**Defect formation energy and maximum shift of a host atom across point defects in crystals that contain tellurium**

What follows are the calculated defect formation energy and maximum shift of a host atom of 11 point defects in crystals that contain tellurium. The method was optB88-vdW, and the program was CP2K.

\begin{tabular}{lrrrr}
\hline
crystal & crystal structure & defect & defect formation energy (eV) & max. shift of a host atom (Å) \\
\hline
Pb4TeSe3 & Cmmm & Pb interstitial, cell of 33 atoms & 2.4 & 1.38 \\
W3MoTe3Se5 & P3m1 & Te-on-W antisite (site 2 of 3), cell of 36 atoms & 3.4 & 0.68 \\
GeSb2Te4 & R-3m & Ge vacancy, cell of 27 atoms & 0.7 & 0.55 \\
GeSb2Te2Se2 & R3m & Sb vacancy (next to 6 Se), cell of 27 atoms & 1.4 & 0.45 \\
TaWTeS3 & P3m1 & W vacancy, cell of 23 atoms & 2.7 & 0.30 \\
SnTe & rock salt & Cu interstitial, cell of 33 atoms & 1.2 & 0.25 \\
GeBi2Te4 & R-3m & Bi-on-Ge antisite, cell of 28 atoms & 0.3 & 0.20 \\
BiSb3Te6 & R3m & Sb vacancy (site 2 of 3), cell of 29 atoms & 1.9 & 0.16 \\
Zr2HfNbTe8 & C2/m & Te-on-Zr antisite, cell of 24 atoms & 3.9 & 0.14 \\
Sb2TeSe2 & R3m & Sb vacancy (next to 6 Se), cell of 34 atoms & 2.1 & 0.14 \\
W2Te2SeS & P3m1 & H interstitial, cell of 25 atoms & 0.9 & 0.09 \\
\hline
\end{tabular}

There is no clear link between the defect formation energy and the maximum shift of a host atom in these crystals.

No defect here is charged. Atoms added or removed are exchanged with the pure elements.